# Calculated lattice parameter a and bulk modulus for crystals with the spinel structure that contain selenium

For 8 crystals with the spinel structure that contain selenium I calculated the lattice parameter a and bulk modulus with PET-OMAD-S in UPET. The results are in the table that follows.

```
crystal    a (Å)  bulk modulus (GPa)
Al2CdSe4  10.814                67.6
Y2ZnSe4   11.351                56.8
CaY2Se4   11.854                48.9
CaCo2Se4  10.500                78.5
HgAl2Se4  10.839                68.7
Y2MgSe4   11.537                53.0
Zr2CuSe4  10.784                81.7
ZnAl2Se4  10.552                72.0
```

Bulk modulus and lattice parameter a broadly move in opposite directions. Most crystals with a higher bulk modulus have a smaller lattice parameter a. An example against the trend: HgAl2Se4 has a higher bulk modulus than Al2CdSe4, 68.7 GPa compared with 67.6 GPa, and still a larger lattice parameter a, 10.839 Å compared with 10.814 Å. Mean bulk modulus: 52.9 GPa for the 3 crystals that contain yttrium, 73.7 GPa for the others.